**Computed formation energy, transverse speed of sound, bulk modulus and elastic constant C33 for crystals that contain mercury**

For 13 crystals that contain mercury, we calculated the formation energy, transverse speed of sound, bulk modulus and elastic constant C33 with SevenNet-0, using SevenNet. The results are collected in the table below.

```
crystal     structure  formation energy (eV/atom)  transverse speed of sound (km/s)  bulk modulus (GPa)  C33 (GPa)
ZnCd2HgS4        P3m1                       -0.53                             1.758                53.7       90.6
Cd7HgTe2S6       P3m1                       -0.51                             1.550                44.3       72.4
Cu7HgTe2S6       P3m1                       -0.12                             1.280                72.0      109.0
Be7HgTe2S6       P3m1                       -0.65                             2.562                63.8      138.6
Zn3HgO4          P3m1                       -1.12                             1.906               114.3      205.4
Cu5HgSbO6       P-31c                       -0.64                             1.647               125.6      210.4
LaAl3Hg          I4mm                       -0.41                             1.421                73.2      104.1
NaAuHg          P-6m2                       -0.26                             1.083                27.9       19.8
Li2HgSiTe4      I-42m                       -0.46                             1.321                24.5       27.9
Zn5HgSe2S4       P3m1                       -0.65                             2.124                59.9      105.4
Mg3HgSe2S2       P3m1                       -1.01                             1.969                47.1       84.4
Ag2HgGeSe4      I-42m                       -0.22                             1.207                44.7       54.9
Zn7HgTe2S6       P3m1                       -0.59                             1.981                58.4      101.9
```

The transverse speed of sound and the formation energy largely run against each other here: a higher transverse speed of sound usually comes with a lower formation energy. The trend does not hold for Be7HgTe2S6 and Zn3HgO4. Although the transverse speed of sound of Be7HgTe2S6 is higher (2.562 km/s versus 1.906 km/s), its formation energy (-0.65 eV/atom) is higher than that of Zn3HgO4 (-1.12 eV/atom). Cu7HgTe2S6 and NaAuHg form a further exception. At 1.280 km/s, Cu7HgTe2S6 has a higher transverse speed of sound than NaAuHg, which reaches 1.083 km/s. Its formation energy, however, is higher than that of NaAuHg, with -0.12 eV/atom against -0.26 eV/atom. The formation energy is highest for Cu7HgTe2S6 (-0.12 eV/atom) and lowest for Zn3HgO4 (-1.12 eV/atom).